This table gathers calculated maximum atomic spin moment and density of states near the Fermi level for 9 crystals that contain tantalum. The calculations were done in GPAW with PBEsol. Unlike the other columns, the mean atomic mass is not calculated here but taken from the formula.

```
crystal              max. spin moment of an atom (μB)  mean atomic mass (u)  DOS within 0.2 eV of the Fermi level (states/eV per atom)
TaMn2B6 (P6/mmm)                                  1.7                 39.52                                                        0.3
TaFe2B4 (Immm)                                    0.9                 47.98                                                        0.6
TaCrO4 (Cmmm)                                     2.6                 49.49                                                        0.1
SrCaTaRuO6 (F-43m)                                0.7                 50.57                                                        0.3
Ta2CrN3 (P-62m)                                   1.6                 75.99                                                        0.3
TaNbMn4 (F-43m)                                   0.4                 82.27                                                        1.5
TaCrSe4 (Cmmm)                                    2.4                 91.47                                                        0.4
TaFe2 (cubic Laves)                               1.4                 97.55                                                        1.3
TaCo4W (F-43m)                                    0.2                100.09                                                        1.6
```

TaCrO4 has the largest maximum atomic spin moment here, 2.6 μB, while TaCo4W has the smallest maximum atomic spin moment, 0.2 μB. On the whole, the density of states near the Fermi level goes down as the maximum atomic spin moment goes up: where the maximum atomic spin moment is larger, the density of states near the Fermi level tends to be lower. Not every pair fits. TaCrSe4 has a maximum atomic spin moment of 2.4 μB and SrCaTaRuO6 one of 0.7 μB, so the maximum atomic spin moment of TaCrSe4 is larger, but the density of states near the Fermi level of TaCrSe4 is higher: 0.4 states/eV per atom, compared with 0.3 states/eV per atom for SrCaTaRuO6. Among the crystals that contain chromium, 3 in all, the mean maximum atomic spin moment is 2.2 μB, while the remaining crystals average 0.9 μB.